Calculated ionisation energy, electron affinity and band gap of films with (11-20) faces

We calculated the ionisation energy, electron affinity and band gap of 21 films with (11-20) faces. The calculations used PBE+D3(BJ) and were run in CP2K. The crystal structures were relaxed beforehand with another method, PBE.

```json
[
  {"crystal": "Al3As2P(11-20)", "crystal structure": "P3m1", "film": "6.0 Å", "ionisation energy (eV)": 5.5, "electron affinity (eV)": 5.178, "band gap (eV)": 0.32},
  {"crystal": "CuInS2(11-20)", "crystal structure": "P3m1", "film": "5.9 Å", "ionisation energy (eV)": 5.0, "electron affinity (eV)": 4.586, "band gap (eV)": 0.45},
  {"crystal": "Cs2O(11-20)", "crystal structure": "R-3m", "film": "10.7 Å", "ionisation energy (eV)": 2.1, "electron affinity (eV)": 1.540, "band gap (eV)": 0.54},
  {"crystal": "AlSb(11-20)", "crystal structure": "wurtzite", "film": "6.6 Å", "ionisation energy (eV)": 5.0, "electron affinity (eV)": 4.439, "band gap (eV)": 0.56},
  {"crystal": "In2TeC(11-20)", "crystal structure": "R3m", "film": "8.0 Å", "ionisation energy (eV)": 4.9, "electron affinity (eV)": 4.216, "band gap (eV)": 0.63},
  {"crystal": "AlGaPN(11-20)", "crystal structure": "R3m", "film": "5.3 Å", "ionisation energy (eV)": 5.3, "electron affinity (eV)": 4.602, "band gap (eV)": 0.65},
  {"crystal": "HgZnTe2(11-20)", "crystal structure": "R3m", "film": "9.1 Å", "ionisation energy (eV)": 5.1, "electron affinity (eV)": 4.058, "band gap (eV)": 1.04},
  {"crystal": "ZnCdO2(11-20)", "crystal structure": "R3m", "film": "5.1 Å", "ionisation energy (eV)": 5.8, "electron affinity (eV)": 4.635, "band gap (eV)": 1.11},
  {"crystal": "ZnHgSe2(11-20)", "crystal structure": "P3m1", "film": "6.3 Å", "ionisation energy (eV)": 5.7, "electron affinity (eV)": 4.276, "band gap (eV)": 1.46},
  {"crystal": "AlInO3(11-20)", "crystal structure": "R3c", "film": "10.4 Å", "ionisation energy (eV)": 6.7, "electron affinity (eV)": 5.025, "band gap (eV)": 1.70},
  {"crystal": "In2AsP(11-20)", "crystal structure": "R3m", "film": "4.3 Å", "ionisation energy (eV)": 5.3, "electron affinity (eV)": 3.574, "band gap (eV)": 1.70},
  {"crystal": "ZnCd2S3(11-20)", "crystal structure": "P3m1", "film": "8.1 Å", "ionisation energy (eV)": 6.0, "electron affinity (eV)": 4.185, "band gap (eV)": 1.86},
  {"crystal": "Al4GaAs5(11-20)", "crystal structure": "R3m", "film": "4.1 Å", "ionisation energy (eV)": 5.6, "electron affinity (eV)": 3.762, "band gap (eV)": 1.88},
  {"crystal": "ZnHgS2(11-20)", "crystal structure": "R3m", "film": "4.0 Å", "ionisation energy (eV)": 6.0, "electron affinity (eV)": 4.107, "band gap (eV)": 1.88},
  {"crystal": "MgZn2O3(11-20)", "crystal structure": "P3m1", "film": "4.9 Å", "ionisation energy (eV)": 5.7, "electron affinity (eV)": 3.816, "band gap (eV)": 1.89},
  {"crystal": "ZnCdSe2(11-20)", "crystal structure": "P3m1", "film": "6.3 Å", "ionisation energy (eV)": 5.9, "electron affinity (eV)": 3.982, "band gap (eV)": 1.91},
  {"crystal": "GaIn4P5(11-20)", "crystal structure": "R3m", "film": "4.2 Å", "ionisation energy (eV)": 5.6, "electron affinity (eV)": 3.726, "band gap (eV)": 1.91},
  {"crystal": "LiAlS2(11-20)", "crystal structure": "R3m", "film": "5.7 Å", "ionisation energy (eV)": 6.2, "electron affinity (eV)": 4.201, "band gap (eV)": 2.00},
  {"crystal": "Ga2AsN(11-20)", "crystal structure": "P3m1", "film": "3.6 Å", "ionisation energy (eV)": 5.3, "electron affinity (eV)": 3.222, "band gap (eV)": 2.05},
  {"crystal": "BaMgC2O6(11-20)", "crystal structure": "R-3m", "film": "7.6 Å", "ionisation energy (eV)": 6.4, "electron affinity (eV)": 2.557, "band gap (eV)": 3.79},
  {"crystal": "LiCl(11-20)", "crystal structure": "wurtzite", "film": "13.7 Å", "ionisation energy (eV)": 7.7, "electron affinity (eV)": 1.907, "band gap (eV)": 5.83}
]
```

Crystals with a larger band gap mostly have a higher ionisation energy as well. Compare Ga2AsN(11-20) with AlInO3(11-20). The band gap is 2.05 eV for Ga2AsN(11-20) and 1.70 eV for AlInO3(11-20). The ionisation energy is 5.3 eV for Ga2AsN(11-20) and 6.7 eV for AlInO3(11-20), so it is lower for the crystal with the larger band gap. The largest band gap belongs to LiCl(11-20), at 5.83 eV. The smallest belongs to Al3As2P(11-20), at 0.32 eV.